Results for crystals that contain silicon: volume per atom, band gap and density

This table gives the volume per atom, band gap and density of 12 crystals that contain silicon as calculated with r2SCAN+D3(BJ) in the unnamed plane-wave code.

| crystal | volume per atom (Å³) | band gap (eV) | density (g/cm³) |
|---|---|---|---|
| SiO2 (C222_1) | 14.36 | 6.4 | 2.32 |
| Pd2Ru3Si3Ge2 (Cmmm) | 13.30 | 0.0 | 9.31 |
| Si5Ge2C5 (Cm) | 15.18 | 0.0 | 3.15 |
| TiSi (Pnma) | 14.46 | 0.0 | 4.36 |
| Ba2SiO4 (Pnma) | 15.78 | 5.4 | 5.51 |
| HfSiSe4 (I4_1/amd) | 24.19 | 1.1 | 5.98 |
| SiS (Cmc2_1) | 22.08 | 0.2 | 2.26 |
| SiSn3O8 (Cmmm) | 10.83 | 2.2 | 6.54 |
| Zn2SiSnO6 (R3) | 10.02 | 3.2 | 6.19 |
| TiSi2 (Immm) | 13.65 | 0.0 | 4.22 |
| SiC (C2/m) | 10.71 | 0.5 | 3.11 |
| Si4GeC5 (I-4m2) | 10.53 | 1.7 | 3.86 |

Sorting by band gap does not put the volume per atom values into any recognisable order. The 4 crystals that contain oxygen have a mean band gap of 4.3 eV, the others one of 0.4 eV.